The mean nearest-neighbour distance, density and formation energy of crystals of space group P-62m that contain tellurium

For 14 crystals of space group P-62m that contain tellurium, we calculated the mean nearest-neighbour distance, density and formation energy with r2SCAN, using VASP. The results are collected in the table that follows. Unlike the other columns, the mean atomic mass requires no calculation of the crystal. The formula alone fixes it.

| crystal | mean nearest-neighbour distance (Å) | density (g/cm³) | mean atomic mass (u) | formation energy (eV/atom) |
|---|---|---|---|---|
| Lu5Sc3Te | 3.17 | 7.730 | 126.37 | −0.308 |
| HfTiTe2 | 2.84 | 8.893 | 120.39 | −0.730 |
| Lu3Sc5Te | 3.11 | 6.218 | 97.48 | −0.329 |
| Zr6GaTe2 | 2.87 | 7.348 | 96.92 | −0.699 |
| Zr6FeTe2 | 2.81 | 7.484 | 95.38 | −0.547 |
| Zr6VTe2 | 2.85 | 7.253 | 94.83 | −0.500 |
| V3Au2TeS6 | 2.38 | 6.886 | 72.23 | −0.781 |
| K5NaTe3 | 3.28 | 2.525 | 66.81 | −1.044 |
| Sc6GaTe2 | 2.88 | 4.869 | 66.07 | −0.820 |
| Sc6VTe2 | 2.86 | 4.660 | 63.99 | −0.623 |
| V3Ag2TeS6 | 2.40 | 5.368 | 57.38 | −0.841 |
| Sc8Te | 3.06 | 3.662 | 54.14 | −0.330 |
| V3Cu2TeS6 | 2.33 | 4.979 | 49.99 | −0.785 |
| Na2V3TeS6 | 2.45 | 3.808 | 43.23 | −1.105 |

Crystals with a higher mean atomic mass tend to have a higher density as well. The tendency does not hold everywhere. Compared with V3Cu2TeS6, K5NaTe3 has a higher mean atomic mass (66.81 u against 49.99 u) but a lower density (2.525 g/cm³ against 4.979 g/cm³). The atoms of K5NaTe3 are heavier than those of V3Cu2TeS6, yet K5NaTe3 is still the less dense crystal. This is because its atoms are more spread out, with a volume per atom of 43.95 Å³ against 16.67 Å³. The density ranges from 2.525 g/cm³ for K5NaTe3 up to 8.893 g/cm³ for HfTiTe2. In the series V3Cu2TeS6 4.979 g/cm³, V3Ag2TeS6 5.368 g/cm³, V3Au2TeS6 6.886 g/cm³, only one element changes, moving down a group of the periodic table, and the density rises at every step. Of the crystals in the table, 3 contain zirconium. Their mean density is 7.362 g/cm³, against 5.418 g/cm³ for the others.